A table of volume per atom, maximum zone-centre phonon frequency without LO shift and density for crystals that contain germanium

Here we have 20 crystals that contain germanium, and for each one the table lists the volume per atom, maximum zone-centre phonon frequency without LO shift and density, all calculated with rigid-ion Morse in LAMMPS 22 Jul 2025.

| crystal | structure | volume per atom (Å³) | max. phonon at Γ, no LO shift (cm⁻¹) | density (g/cm³) |
|---|---|---|---|---|
| Zr3GeO8 | R-3m | 10.54 | 768 | 6.23 |
| Mg2TiGeO6 | C2/m | 9.74 | 834 | 4.52 |
| GeO2 | I4_1/amd | 10.19 | 851 | 5.68 |
| TiNi4GeO8 | F-43m | 10.35 | 865 | 5.54 |
| Ba2Zr2Ge3O12 | R-3 | 12.55 | 875 | 6.04 |
| SrGeO3 | R32 | 12.58 | 886 | 5.50 |
| Zr6TiGeO16 | C2 | 11.38 | 912 | 5.62 |
| Mg2Ge3O8 | P6_3mc | 10.45 | 915 | 4.82 |
| Zr3GeO8 | P4/mmm | 10.58 | 935 | 6.20 |
| GeO2 | Pbcn | 9.35 | 938 | 6.19 |
| ZrGeO4 | P-4m2 | 10.89 | 1000 | 5.79 |
| SiGeSn2O8 | P-4m2 | 23.59 | 1023 | 2.73 |
| ZrGeO4 | Pmma | 12.41 | 1028 | 5.08 |
| ZrTiGe4O12 | C2 | 13.52 | 1036 | 4.24 |
| BaSi3GeO9 | P-6c2 | 13.36 | 1038 | 3.89 |
| TiGe2O6 | C222 | 17.78 | 1038 | 3.00 |
| Sc2Ge2O7 | C2/m | 12.59 | 1054 | 4.16 |
| Al2SiGeO7 | Cm | 10.29 | 1054 | 3.91 |
| ZrGe2O6 | C222 | 20.22 | 1058 | 3.03 |
| Si2GeO6 | C222 | 14.89 | 1078 | 2.79 |

Nothing in the table has a volume per atom above that of SiGeSn2O8, 23.59 Å³, or below that of GeO2 (Pbcn), 9.35 Å³. Broadly, crystals with a larger volume per atom have a lower density, though not every pair follows this. Take Ba2Zr2Ge3O12 and Mg2TiGeO6, though. The volume per atom of Ba2Zr2Ge3O12 is larger, 12.55 Å³ to 9.74 Å³, but its density, at 6.04 g/cm³, is higher than the 4.52 g/cm³ of Mg2TiGeO6. The larger volume per atom of Ba2Zr2Ge3O12 would push its density down, but its atoms are heavier on average, 45.63 u against 26.51 u for Mg2TiGeO6. Density is mean atomic mass over volume per atom, so Ba2Zr2Ge3O12 ends up denser. A further pair goes against the trend. Comparing SrGeO3 with Al2SiGeO7, the volume per atom is 12.58 Å³ against 10.29 Å³, so SrGeO3 has the larger volume per atom, while its density comes out higher: 5.50 g/cm³ against 3.91 g/cm³. Here SrGeO3 has more room per atom than Al2SiGeO7, yet it is denser. The reason is mass: on average its atoms weigh 41.65 u, compared with 24.24 u for Al2SiGeO7. Since density is mean atomic mass divided by volume per atom, that settles it. Averaging the volume per atom over the 4 crystals that contain silicon gives 15.53 Å³. Over the others it gives 12.20 Å³. Now Ba2Zr2Ge3O12 and Sc2Ge2O7 are almost equal in volume per atom, 12.55 Å³ and 12.59 Å³, yet their density differs clearly, 6.04 g/cm³ against 4.16 g/cm³.